Crystals of three elements: volume per atom and density

For 14 crystals of three elements, the table gives the volume per atom and density as calculated with PBE in the unnamed code. The mean atomic mass is not a result of the calculations. It follows directly from the formula.

| crystal | structure | mean atomic mass (u) | volume per atom (Å³) | density (g/cm³) |
|---|---|---|---|---|
| BaBe6C3 | Cmmm | 23 | 15.7 | 2.41 |
| AlB3P4 | Pm-3m | 23 | 11.7 | 3.27 |
| ScSi2O3 | P-62m | 25 | 13.4 | 3.08 |
| BeCdO2 | P4/nmm | 38 | 11.1 | 5.72 |
| TiSn2O6 | Cm | 42 | 12.8 | 5.50 |
| SbAsN2 | P6/mmm | 56 | 16.8 | 5.54 |
| Sc2AlAs3 | P4/mmm | 57 | 32.7 | 2.89 |
| GeSn3O4 | Cm | 62 | 18.2 | 5.63 |
| SiTeS | P4mm | 63 | 21.9 | 4.75 |
| RbFe2As2 | I4/mmm | 69 | 20.4 | 5.65 |
| ScB2Sb3 | Immm | 72 | 28.3 | 4.22 |
| Sr3Sc4Ta | P-43m | 78 | 33.1 | 3.91 |
| TaRuGe3 | P6/mmm | 100 | 23.9 | 6.94 |
| LaHfO | P-6m2 | 111 | 21.8 | 8.47 |

A larger volume per atom mostly goes with a higher mean atomic mass in this table. The tendency does not hold for Sc2AlAs3 and LaHfO: Sc2AlAs3 has the larger volume per atom, 32.7 Å³ against 21.8 Å³, but a lower mean atomic mass, 57 u against 111 u. For the volume per atom, the extremes are Sr3Sc4Ta at 33.1 Å³ and BeCdO2 at 11.1 Å³.